Survey of change in volume per atom and distance to the site's neighbours in point defects in crystals that contain germanium

The table below lists the change in volume per atom and distance to the site's neighbours of 16 point defects in crystals that contain germanium, all calculated with PBEsol in GPAW.

| crystal | crystal structure | defect | change in volume (%) | mean distance to neighbours (Å) |
|---|---|---|---|---|
| GeC | P3m1 | 20% Sb | 12.1 | 2.39 |
| Ti4Ni4Si3Ge | Pm | 25% Ag | 4.9 | 2.73 |
| Ge3N4 | I-43d | Bi-doped, cell of 28 atoms | 4.4 | 2.17 |
| Si2Ge | C2/m | Sn-doped, cell of 24 atoms | 2.5 | 2.53 |
| Si3Ge5 | Cm | 8.33% Sb | 2.2 | 2.61 |
| Si5Ge7 | Cm | Bi-doped, cell of 36 atoms | 2.0 | 2.66 |
| SiGe | C2/m | 8.33% Sb | 1.7 | 2.59 |
| SiGeO4 | Cmmm | 6.25% N, +2% biaxial strain in the (001) plane | 0.5 | 1.88 |
| SiGe2Sn | P3m1 | 5.56% P | -0.2 | 2.51 |
| Ge3Sn | R3m | 14.3% In | -0.3 | 2.58 |
| Si3Ge | P-6m2 | 4.17% P | -0.4 | 2.39 |
| MoGe2 | Pnma | 12.5% Si | -1.1 | 2.75 |
| Li2ZnGe | F-43m | Cu-doped, cell of 32 atoms | -1.3 | 2.57 |
| Si7Ge | Cm | Co-doped, cell of 32 atoms | -1.5 | 2.20 |
| GeSnTeSe | R3m | S-doped, cell of 28 atoms | -1.6 | 2.52 |
| Si5Ge3 | Pm | C-doped, cell of 32 atoms | -4.2 | 2.02 |

The change in volume per atom does not follow the distance to the site's neighbours in any obvious way here. The largest distance to the site's neighbours belongs to MoGe2 with 12.5% Si and the smallest distance to the site's neighbours to SiGeO4 with 6.25% N, with 2.75 Å and 1.88 Å respectively.